# Volume per atom and density computed for a set of crystals with the rock-salt structure

The volume per atom and density given here for 8 crystals with the rock-salt structure are results of vdW-DF-C09 calculations run in SIESTA 5.4.2. The mean atomic mass column is derived from the formula, not from the calculations.

```
crystal  volume per atom (Å³)  density (g/cm³)  mean atomic mass (u)
InN                      12.9             8.32                    64
ScS                      17.2             3.72                    39
SnP                      21.6             5.75                    75
RbF                      21.8             3.98                    52
SnAs                     24.2             6.65                    97
SnSb                     29.0             6.89                   120
SnBi                     31.3             8.69                   164
BaSe                     35.4             5.07                   108
```

- As a tendency, the volume per atom increases with the mean atomic mass.
- An exception appears when InN is compared with ScS. With a mean atomic mass of 64 u against 39 u, InN has the higher mean atomic mass, while its volume per atom (12.9 Å³) is smaller than that of ScS (17.2 Å³).
- Among these crystals, the volume per atom is largest for BaSe (35.4 Å³) and smallest for InN (12.9 Å³).
- The volume per atom grows steadily along SnP 21.6 Å³, SnAs 24.2 Å³, SnSb 29.0 Å³, SnBi 31.3 Å³, where one element moves down its group.